### Crystals of three elements: calculated Drude plasma energy, elastic constant C11, product of resistivity and mean free path and electron–phonon coupling constant

Calculated values of the Drude plasma energy, elastic constant C11, product of resistivity and mean free path and electron–phonon coupling constant are reported for 10 crystals of three elements. The unnamed code was used throughout, with PBEsol as the method.

```
crystal      structure  Drude plasma energy (eV)  C11 (GPa)  resistivity × mean free path (×10⁻¹⁶ Ω m²)  electron–phonon coupling λ
TaWMo2         Heusler                       7.6     486.00                                       7.322                        0.26
AlCu2Pt          I-4m2                       6.9     229.60                                       9.181                        0.27
TaAl2Cu         P4/mmm                       5.0     257.85                                      15.298                        0.16
Zr2GaSb3         P-4m2                       3.8     178.55                                      21.816                        0.35
InNiCu2         P4/mmm                       6.6     186.26                                       7.882                        0.25
TaNbC2           P-4m2                       5.7     333.47                                      10.144                        0.61
CuAgSn    half-Heusler                       8.3     122.40                                       8.457                        0.35
Sc2GeS            R-3m                       3.0     127.77                                      26.168                        0.26
AlCuAg    half-Heusler                       9.2     116.49                                       6.952                        0.48
HfTiB2          P4/mmm                       6.9     291.82                                       6.615                        0.48
```

Among the crystals considered, TaWMo2 has the highest elastic constant C11, at 486.00 GPa, while the lowest elastic constant C11, 116.49 GPa, is obtained for AlCuAg. No clear relation between the product of resistivity and mean free path and the elastic constant C11 is apparent in this table. The mean elastic constant C11 amounts to 359.11 GPa for the 3 crystals that contain tantalum and to 178.98 GPa for the others.